Gap between filled and empty levels and maximum atomic spin moment calculated for point defects in crystals that contain tungsten

Calculated values of the gap between filled and empty levels and maximum atomic spin moment are reported for 8 point defects in crystals that contain tungsten. VASP was used throughout, with HSE06 as the method. The structures used here were obtained from a preceding relaxation with r2SCAN+rVV10.

| crystal | crystal structure | defect | gap between filled and empty levels (eV) | max. spin moment of an atom (μB) |
|---|---|---|---|---|
| WMoSe4 | P-6m2 | Ga-doped, cell of 24 atoms | 0.00 | 0.107 |
| WMoTe4 | P-6m2 | Sc-doped, cell of 24 atoms | 0.00 | 0.359 |
| WMo2Te4Se2 | P-6m2 | H interstitial, cell of 37 atoms | 0.00 | 0.533 |
| WMo3Te5S3 | Cm | F-doped, cell of 24 atoms | 0.64 | 0.939 |
| WSeS | P-6m2 | W-on-S antisite, cell of 24 atoms | 0.70 | 1.842 |
| W2Mo2TeSe7 | Cm | Mo-on-Se antisite (site 1 of 7), cell of 24 atoms | 0.94 | 2.056 |
| WMo3Se8 | Pmm2 | Mo-on-Se antisite (site 4 of 4), cell of 24 atoms | 0.92 | 2.246 |
| WSe2 | P6_3/mmc | Fe-doped, cell of 24 atoms | 0.10 | 3.096 |

On the whole, crystals with a larger maximum atomic spin moment are found to have a larger gap between filled and empty levels. A deviation is observed for Fe-doped WSe2 compared with the W-on-S antisite in WSeS. Its maximum atomic spin moment is larger (3.096 μB against 1.842 μB), but its gap between filled and empty levels (0.10 eV) is smaller than that of the W-on-S antisite in WSeS (0.70 eV).